Fermi velocities for crystals that contain titanium, as calculated

For 10 crystals that contain titanium, the table gives the Fermi velocities. These are calculated values, obtained with LDA in GPAW. The atomic positions and cell shapes come from an earlier relaxation with r2SCAN. Unlike the other columns, the mean atomic mass needs no calculation of this kind, since the formula alone fixes it.

| crystal | structure | mean atomic mass (u) | mean Fermi velocity (×10⁵ m/s) |
|---|---|---|---|
| TiAl | P4/nmm | 37 | 2.477 |
| Ti2SiGe | Pmmm | 49 | 3.547 |
| HfTiCN | P3m1 | 63 | 4.052 |
| TiMoN2 | P4/mmm | 43 | 5.375 |
| TiAlCu2 | Heusler | 50 | 4.975 |
| HfTiAsC | P3m1 | 78 | 2.617 |
| TiAlCu2 | P4/mmm | 50 | 3.833 |
| TiMoC2 | R-3m | 42 | 5.173 |
| TiMoN2 | P3m1 | 43 | 2.487 |
| TiPt3 | Cu3Au type | 158 | 2.584 |

Knowing the mean atomic mass of a crystal in this table tells us little about its Fermi velocity. Of all the crystals in the table, TiMoN2 (P4/mmm) has the highest Fermi velocity, 5.375 ×10⁵ m/s, and TiAl the lowest, 2.477 ×10⁵ m/s.